A table of phosphorus-doped crystals and their change in volume per atom and distance to the site's neighbours

Below are calculated change in volume per atom and distance to the site's neighbours for 11 phosphorus-doped crystals. The calculations used PET-OMAD-S and ran in UPET.

\begin{tabular}{lrrrr}
\hline
crystal & crystal structure & defect & change in volume (\%) & mean distance to neighbours (Å) \\
\hline
Au5Sb & R32 & P-doped, cell of 24 atoms & -1.54 & 2.924 \\
Sn3PbTe4 & Pm-3m & P-doped, cell of 32 atoms & -2.16 & 2.907 \\
LiAlGe & half-Heusler & P-doped, cell of 48 atoms & -0.83 & 2.567 \\
AuSb2 & Pa-3 & P-doped, cell of 24 atoms & -1.96 & 2.563 \\
Ga3AlAs4 & Amm2 & P-doped, cell of 32 atoms & -0.77 & 2.382 \\
Nb4N3 & I4/mmm & P-doped, cell of 35 atoms & 3.40 & 2.367 \\
Si2GeSnC2 & P3m1 & P-doped, cell of 36 atoms & 2.96 & 2.342 \\
TaWMoN3 & P3m1 & P-doped, cell of 24 atoms & 4.13 & 2.342 \\
Si3Ge2C & P3m1 & P-doped, cell of 24 atoms & -1.19 & 2.278 \\
CrB & Cmcm & P-doped, cell of 24 atoms & 3.41 & 1.960 \\
Si3GeSnC3 & P3m1 & P-doped, cell of 32 atoms & -0.02 & 1.807 \\
\hline
\end{tabular}

At the top for distance to the site's neighbours stands P-doped Au5Sb, with 2.924 Å. At the bottom stands P-doped Si3GeSnC3, with 1.807 Å. There is a clear trend. A larger distance to the site's neighbours tends to come with a smaller change in volume per atom. A few crystals may break it. The tendency does not hold for P-doped TaWMoN3 and P-doped Si3GeSnC3. With 2.342 Å against 1.807 Å, P-doped TaWMoN3 has the larger distance to the site's neighbours, but with 4.13 % against -0.02 %, its change in volume per atom is larger. P-doped Nb4N3 and P-doped Si3Ge2C also go against the trend. P-doped Nb4N3 has the larger distance to the site's neighbours, 2.367 Å against 2.278 Å. Yet its change in volume per atom is larger, at 3.40 % against -1.19 %.